The table lists the volume per atom, density, lattice parameter b and formation energy of 12 crystals of space group Pm that contain selenium. I calculated all values with rev-vdW-DF2 in VASP 6.6.1.

| crystal | volume per atom (Å³) | density (g/cm³) | b (Å) | formation energy (eV/atom) |
|---|---|---|---|---|
| SnPb3TeSe3 | 30.441 | 7.533 | 4.40 | −0.4807 |
| Zn3SnTe2Se2 | 24.075 | 6.277 | 4.10 | −0.3072 |
| GaIn3Se4 | 28.534 | 5.311 | 3.99 | −0.4911 |
| Hf2TeSeS2 | 24.895 | 6.978 | 3.71 | −1.3945 |
| PtMoTe2Se2 | 23.561 | 8.271 | 3.63 | −0.1862 |
| HfTiSe2S2 | 21.931 | 5.659 | 3.57 | −1.4090 |
| Ta3WTe7Se | 25.643 | 9.167 | 3.49 | −0.2901 |
| W4Te5Se3 | 23.595 | 9.444 | 3.45 | −0.2171 |
| W2Te3Se | 24.934 | 9.206 | 3.44 | −0.1654 |
| W2TeSe2S | 21.095 | 8.991 | 3.33 | −0.5038 |
| TaWSe2S2 | 19.996 | 8.122 | 3.31 | −0.8536 |
| NbMo3SeS7 | 18.415 | 5.141 | 3.23 | −1.0346 |

The lattice parameter b and the volume per atom tend to move together in this set: crystals with a larger lattice parameter b usually have a larger volume per atom. Against this trend, PtMoTe2Se2 has a volume per atom of 23.561 Å³, which is smaller than the 24.934 Å³ of W2Te3Se, although its lattice parameter b of 3.63 Å is larger than the 3.44 Å of W2Te3Se. The largest lattice parameter b in the table belongs to SnPb3TeSe3 (4.40 Å), the smallest to NbMo3SeS7 (3.23 Å). The mean lattice parameter b is 3.40 Å for the 5 crystals that contain tungsten and 3.80 Å for all other crystals in the table.

Calculations of this kind do not show whether all of these crystals can be made, and some of them exist only on paper.